Using MACE 0.3.16 with MACE-MPA-0+D3(BJ), we calculated the elastic constant C44, formation energy, elastic constant C12 and elastic constant C11 for 18 crystals that contain magnesium. The table shows what came out.

| crystal | C44 (GPa) | formation energy (eV/atom) | C12 (GPa) | C11 (GPa) |
|---|---|---|---|---|
| Mg2Hg4Te3Se3 (P3m1) | 10.8 | −0.416 | 38.2 | 60 |
| MgAsSe3 (R-3) | 8.1 | −0.530 | 21.8 | 72 |
| MgCd4Te2Se3 (R3m) | 10.1 | −0.587 | 33.5 | 64 |
| MgZn3CdSe5 (R3m) | 14.7 | −0.761 | 41.5 | 88 |
| MgZnSe2 (P3m1) | 14.7 | −0.955 | 46.1 | 83 |
| Mg2Al2Te2S3 (P-3m1) | 10.7 | −1.049 | 34.4 | 88 |
| Mg2TeSe (R-3m) | 39.9 | −1.053 | 35.5 | 105 |
| Mg2PbI6 (R3m) | 6.2 | −1.239 | 14.3 | 39 |
| CaMgPI (R3m) | 14.5 | −1.268 | 32.4 | 92 |
| MgSn3O4 (I4mm) | 3.8 | −1.710 | 15.1 | 159 |
| MgZn5O6 (R3) | 35.6 | −1.789 | 120.0 | 198 |
| MgGeO3 (R-3c) | 53.0 | −2.211 | 105.5 | 259 |
| Mg4Zn3O7 (R-3m) | 74.5 | −2.332 | 105.3 | 307 |
| Mg2SiSnO6 (R3) | 75.9 | −2.620 | 129.5 | 337 |
| Mg4ZnO5 (I4/mmm) | 123.2 | −2.675 | 69.5 | 319 |
| Mg2TiSnO6 (R3) | 72.5 | −2.732 | 130.4 | 298 |
| Mg4HfSiO8 (F-43m) | 79.2 | −3.071 | 115.4 | 241 |
| MgHfO3 (R32) | 79.1 | −3.397 | 115.5 | 269 |

Crystals with a higher elastic constant C11 mostly have a lower formation energy. Not every pair fits. MgZn3CdSe5 has an elastic constant C11 of 88 GPa and Mg2PbI6 one of 39 GPa, so the elastic constant C11 of MgZn3CdSe5 is higher, but the formation energy of MgZn3CdSe5 is higher: −0.761 eV/atom, compared with −1.239 eV/atom for Mg2PbI6. The formation energy spans from −3.397 eV/atom for MgHfO3 to −0.416 eV/atom for Mg2Hg4Te3Se3. If we split the table, the 9 crystals that contain oxygen come to a mean formation energy of −2.504 eV/atom, compared with −0.873 eV/atom for the others.